## Crystals that contain oxygen: minimum direct gap and volume per atom

6 crystals that contain oxygen listed. Their minimum direct gap and volume per atom were calculated with PBEsol+U, run in VASP 6.6.1. Mean atomic mass here is a formula value, not an output of the runs.

| crystal | structure | minimum direct gap (eV) | mean atomic mass (u) | volume per atom (Å³) |
|---|---|---|---|---|
| TiSiO4 | I-4m2 | 2.95 | 23.3 | 10.26 |
| BaSrZrTiO6 | F-43m | 2.72 | 46.0 | 13.36 |
| HfZn2SiO6 | R3 | 4.46 | 43.3 | 9.62 |
| Zr3HfO8 | Cmmm | 3.64 | 48.3 | 12.63 |
| Mg2GeO4 | I-42d | 3.28 | 26.5 | 12.08 |
| MgO | rock salt | 4.65 | 20.2 | 9.32 |

For volume per atom, BaSrZrTiO6 is at the top with 13.36 Å³ and MgO at the bottom with 9.32 Å³. Most crystals here follow one pattern. The larger the minimum direct gap, the smaller the volume per atom. A few break it. Zr3HfO8 is an exception with respect to TiSiO4. Its minimum direct gap is larger (3.64 eV against 2.95 eV), but its volume per atom is larger (12.63 Å³ against 10.26 Å³).